**Computed mean nearest-neighbour distance, density and band gap across crystals of three elements**

This section collects mean nearest-neighbour distance, density and band gap for 10 crystals of three elements. The values are results of rVV10 calculations carried out with the unnamed code. Only the mean atomic mass is not a calculated quantity here. It is fixed by the formula.

| crystal | mean atomic mass (u) | mean nearest-neighbour distance (Å) | density (g/cm³) | band gap (eV) |
|---|---|---|---|---|
| Bi2TeSe2 (R3m) | 140.7 | 3.0303 | 7.327 | 0.2 |
| HfSeS (Cm) | 96.5 | 2.6085 | 6.588 | 0.7 |
| Ga2InAs3 (I-4m2) | 79.8 | 2.5440 | 5.091 | 0.0 |
| AlBAs2 (P-3m1) | 46.9 | 2.3421 | 4.681 | 0.0 |
| W2TeSe3 (Cm) | 122.0 | 2.6052 | 8.911 | 0.9 |
| Ti3Se2S4 (P-3m1) | 47.8 | 2.4714 | 3.849 | 0.0 |
| Pb2SeO (P-4m2) | 127.3 | 2.7774 | 8.475 | 0.0 |
| GeSn3C2 (P3m1) | 75.5 | 2.3733 | 6.023 | 0.0 |
| AlSiTe (R-3m) | 60.9 | 2.5256 | 3.635 | 0.9 |
| VCrTe4 (P-3m1) | 102.2 | 2.7332 | 6.381 | 0.0 |

Among these crystals, Bi2TeSe2 has the largest mean nearest-neighbour distance (3.0303 Å), while AlBAs2 has the smallest (2.3421 Å). When the crystals are compared pairwise, the one with the larger mean nearest-neighbour distance mostly has the higher mean atomic mass too. An exception is found in HfSeS and W2TeSe3. The mean nearest-neighbour distance is 2.6085 Å for HfSeS and 2.6052 Å for W2TeSe3, so HfSeS has the larger mean nearest-neighbour distance, while its mean atomic mass, 96.5 u, is lower than that of W2TeSe3, 122.0 u.